**Calculated shear modulus, elastic constant C12 and Debye temperature of crystals that contain selenium**

We calculated the shear modulus, elastic constant C12 and Debye temperature of 8 crystals that contain selenium with SevenNet-l3i5, using SevenNet, and the results are listed below. Unlike the other columns, the mean atomic mass is taken from the formula and not from the calculations.

| crystal | shear modulus (GPa) | mean atomic mass (u) | C12 (GPa) | elastic Debye temperature (K) |
|---|---|---|---|---|
| CdHg4Te4Se (I-4) | 11.95 | 150.41 | 26.3 | 133 |
| GaIn2Te2Se (P3m1) | 18.64 | 105.59 | 30.4 | 189 |
| Ba2CoNiSe4 (P4mm) | 16.33 | 88.52 | 49.7 | 190 |
| Zn4CdTe4Se (R3m) | 17.53 | 96.33 | 31.4 | 194 |
| Mg2Hg2SeS3 (P3m1) | 15.82 | 78.12 | 41.3 | 201 |
| LaFeSe3 (cubic perovskite) | 19.81 | 86.33 | 45.7 | 209 |
| MgZnCdSe3 (P3m1) | 16.95 | 73.17 | 34.7 | 216 |
| Al4SeCN2 (I-42m) | 60.52 | 28.37 | 97.4 | 580 |

The highest elastic constant C12 in the table belongs to Al4SeCN2 (97.4 GPa). The lowest elastic constant C12 belongs to CdHg4Te4Se (26.3 GPa). On the whole, a higher elastic constant C12 goes with a lower mean atomic mass in this table. Expect some exceptions. The tendency does not hold for Ba2CoNiSe4 and MgZnCdSe3. The elastic constant C12 of Ba2CoNiSe4 is 49.7 GPa and that of MgZnCdSe3 is 34.7 GPa, but the mean atomic mass of Ba2CoNiSe4 (88.52 u) is higher than that of MgZnCdSe3 (73.17 u). The 3 crystals that contain tellurium have a mean elastic constant C12 of 29.4 GPa. For the others the mean is 53.8 GPa. A calculated crystal is not always one that can be made. Some of the crystals here exist only on paper, and calculations like these cannot settle the question.